Using CP2K, the lattice parameter c, mean nearest-neighbour distance and density of the 13 crystals of space group P6_222 collected in this table were computed with PBEsol. Unlike the other columns, the mean atomic mass comes from the formula alone, not from the calculations.

| crystal | mean atomic mass (u) | c (Å) | mean nearest-neighbour distance (Å) | density (g/cm³) |
|---|---|---|---|---|
| WAs2 | 111.2 | 7.5343 | 2.71 | 11.4 |
| TaGe2 | 108.7 | 6.7911 | 2.68 | 11.1 |
| WSi2 | 80.0 | 6.6186 | 2.57 | 9.9 |
| NbGe2 | 79.4 | 6.8172 | 2.69 | 8.0 |
| VGe2 | 65.4 | 6.6161 | 2.61 | 7.4 |
| TiGe2 | 64.4 | 6.8411 | 2.69 | 6.7 |
| SnS2 | 60.9 | 7.9614 | 2.45 | 2.8 |
| MoSi2 | 50.7 | 6.5772 | 2.56 | 6.3 |
| SnO2 | 50.2 | 6.6743 | 1.96 | 3.6 |
| NbSi2 | 49.7 | 6.5951 | 2.58 | 5.7 |
| CrSi2 | 36.1 | 6.3290 | 2.46 | 5.1 |
| GeO2 | 34.9 | 5.9706 | 1.76 | 3.5 |
| SiO2 | 20.0 | 5.5851 | 1.62 | 2.4 |

In most cases, a higher mean atomic mass goes together with a higher density. An exception is SnS2: its mean atomic mass (60.9 u) is higher than that of NbSi2 (49.7 u), yet its density, 2.8 g/cm³, is lower than that of NbSi2 (5.7 g/cm³). Because density equals the mean atomic mass divided by the volume per atom, SnS2 can be less dense than NbSi2 while having heavier atoms. Each atom of SnS2 occupies 36.3 Å³ against 14.5 Å³, and this accounts for the difference. Going down the group of the exchanged element, the density grows with every step (VGe2 7.4 g/cm³, NbGe2 8.0 g/cm³, TaGe2 11.1 g/cm³). The 3 crystals that contain oxygen have a mean density of 3.2 g/cm³, compared with 7.4 g/cm³ for the rest. At the upper end of the range of density lies WAs2 with 11.4 g/cm³, and at the lower end SiO2 with 2.4 g/cm³.